We report here the density and volume per atom of 11 crystals with the fcc structure. Each value comes from an RPBE calculation run in the unnamed plane-wave code.

| crystal | density (g/cm³) | volume per atom (Å³) |
|---|---|---|
| Rb | 1.46 | 97.01 |
| Be | 1.85 | 8.10 |
| V | 5.93 | 14.26 |
| As | 6.30 | 19.75 |
| In | 6.62 | 28.78 |
| Sn | 6.82 | 28.90 |
| Cr | 7.10 | 12.16 |
| Bi | 10.59 | 32.77 |
| Tc | 10.96 | 14.70 |
| Pd | 11.23 | 15.74 |
| W | 18.36 | 16.63 |

The volume per atom ranges from 8.10 Å³ for Be to 97.01 Å³ for Rb. In this table, the density and the volume per atom show no clear relation to each other. Density is the mean atomic mass divided by the volume per atom. With the mass in u and the volume in Å³, multiplying the ratio by 1.6605 gives the density in g/cm³. Volumes from RPBE tend to be slightly larger than measured, so the densities come out slightly too low.